For 7 crystals of space group P6_3/mcm, the lattice parameter c, formation energy and volume per atom were calculated with PBE+D3(BJ) in CP2K 2026.2 and are given below.

```
crystal  c (Å)  formation energy (eV/atom)  volume per atom (Å³)
La5Sb3   6.602                       −1.04                  32.2
La5Sn3   6.916                       −0.71                  33.8
La5Pb3   6.972                       −0.57                  34.5
Ba3C     7.312                        0.37                  45.4
Ba3B     7.270                        0.41                  47.9
Ba3Si    7.563                       −0.05                  55.0
Ba3Ge    7.656                       −0.22                  56.3
```

A higher formation energy mostly goes with a larger volume per atom. Ba3C and Ba3Ge do not follow this: Ba3C has the higher formation energy (0.37 eV/atom against −0.22 eV/atom), but its volume per atom is smaller (45.4 Å³ against 56.3 Å³). Ba3B marks the upper end of the formation energy range with 0.41 eV/atom, and La5Sb3 the lower end with −1.04 eV/atom.